For each of 17 crystals that contain nickel, the table gives the Debye temperature and effective hole mass as calculated with PBEsol in the unnamed code.

```
crystal,structure,elastic Debye temperature (K),hole mass (mₑ)
Ti4Ni3PtGe4,P-43m,435.51,0.78
MgNiO3,R-3,693.27,4.42
Ti4NiPt3Ge4,P-43m,356.44,0.70
NiMoO4,Cmcm,431.31,1.59
LaNiBi,half-Heusler,244.92,0.18
TiNiGe,half-Heusler,495.88,0.87
TiZnNi3SiO8,R3m,553.70,1.56
TiZn3NiSiO8,R3m,532.02,1.85
HfNiGe,half-Heusler,380.95,0.53
TiNiSi,half-Heusler,597.42,1.14
ZrNiGe,half-Heusler,442.19,0.60
NiF2,rutile,442.44,5.78
Zr3TiNi4Ge4,P-43m,452.48,0.66
HfNiSi,half-Heusler,418.19,0.72
TiZn2Ni2SiO8,Imm2,544.43,1.65
ZrTi3Ni4Ge4,P-43m,479.26,0.81
TiNi4SiO8,F-43m,560.19,1.61
```

The values of effective hole mass span the interval between LaNiBi, with 0.18 mₑ, and NiF2, with 5.78 mₑ. Crystals with a larger effective hole mass tend to have a higher Debye temperature as well. Compare NiF2 with TiNiSi: the effective hole mass is 5.78 mₑ for NiF2 and 1.14 mₑ for TiNiSi, so larger for NiF2, whereas the Debye temperature of NiF2, 442.44 K, is lower than that of TiNiSi, 597.42 K. The comparison of NiMoO4 with Zr3TiNi4Ge4 gives a further exception. The effective hole mass is 1.59 mₑ for NiMoO4 and 0.66 mₑ for Zr3TiNi4Ge4, so NiMoO4 has the larger effective hole mass, yet its Debye temperature of 431.31 K is lower than the value of 452.48 K for Zr3TiNi4Ge4. Of the crystals listed, 7 contain germanium. Their mean effective hole mass is 0.71 mₑ, compared with 2.05 mₑ for the others.

Calculations of this kind do not show whether all of these crystals can be made, and some of them exist only on paper.